## Density of states near the Fermi level and mean nearest-neighbour distance across crystals of space group Pmm2

Below are density of states near the Fermi level and mean nearest-neighbour distance of 10 crystals of space group Pmm2, calculated with PBE using CP2K.

```
crystal     DOS within 0.2 eV of the Fermi level (states/eV per atom)  mean nearest-neighbour distance (Å)
TaFePb2O6                                                        0.16                                 2.05
Ag2Pt2WMo3                                                       0.57                                 2.75
ZrV2SnH2                                                         0.59                                 2.04
VGeSnC                                                           0.63                                 2.15
ZrWC2                                                            0.77                                 2.22
TiNbCN                                                           0.78                                 2.21
Ta3NbC4                                                          0.82                                 2.26
Ni2Pt2WMo3                                                       0.83                                 2.70
ZrHf2Al                                                          0.89                                 3.05
Zr4Hf3In                                                         0.91                                 3.14
```

The density of states near the Fermi level and the mean nearest-neighbour distance tend to move together: higher density of states near the Fermi level, larger mean nearest-neighbour distance. One exception is TiNbCN. Its density of states near the Fermi level is higher than that of Ag2Pt2WMo3 (0.78 states/eV per atom vs 0.57 states/eV per atom), but its mean nearest-neighbour distance is smaller (2.21 Å vs 2.75 Å). At 0.91 states/eV per atom, the density of states near the Fermi level of Zr4Hf3In is the highest here. The density of states near the Fermi level of TaFePb2O6, 0.16 states/eV per atom, is the lowest.